Computed densities of states near the Fermi level for a set of crystals that contain yttrium

What follows is a table of densities of states near the Fermi level for 13 crystals that contain yttrium, computed with VASP 6.6.1 at the LAK level. The geometries come from an earlier relaxation with r2SCAN and were kept as they were for the present calculations. The mean atomic mass listed here follows from the formula and is therefore independent of the calculations.

| crystal | mean atomic mass (u) | DOS within 0.2 eV of the Fermi level (states/eV per atom) |
|---|---|---|
| YInPt (P-62m) | 132.9 | 0.637 |
| YGaPt (P-62m) | 117.9 | 0.649 |
| YPd2Sb2 (P4/nmm) | 109.1 | 0.455 |
| YMgPt (P-62m) | 102.8 | 0.692 |
| Y3Sc3FeSb2 (Amm2) | 77.9 | 0.868 |
| YGa3 (Cu3Au type) | 74.5 | 0.387 |
| YAl2InAs4 (P4/mmm) | 69.7 | 0.303 |
| Y2TaP3O (Immm) | 66.8 | 0.052 |
| LuYAl6 (P4/mmm) | 53.2 | 0.299 |
| YAl2 (cubic Laves) | 47.6 | 0.514 |
| Y2GeO4 (I4/mmm) | 44.9 | 0.262 |
| SrYFe2O5 (P4/mmm) | 40.9 | 0.147 |
| YB6 (Pm-3m) | 22.0 | 0.117 |

The density of states near the Fermi level is highest for Y3Sc3FeSb2, with 0.868 states/eV per atom, and lowest for Y2TaP3O, with 0.052 states/eV per atom. The mean atomic masses and densities of states near the Fermi level in the table broadly rise together, so that a crystal with a higher mean atomic mass usually also has a higher density of states near the Fermi level.

Set against Y3Sc3FeSb2, YInPt breaks the pattern: with 132.9 u its mean atomic mass is higher than the 77.9 u of Y3Sc3FeSb2, but with 0.637 states/eV per atom its density of states near the Fermi level is lower than the 0.868 states/eV per atom of Y3Sc3FeSb2. The 3 crystals that contain oxygen have a mean density of states near the Fermi level of 0.154 states/eV per atom, compared with 0.492 states/eV per atom for the rest.

Whether every crystal in this set can be made is not something these calculations reveal, and some of the structures exist only on paper.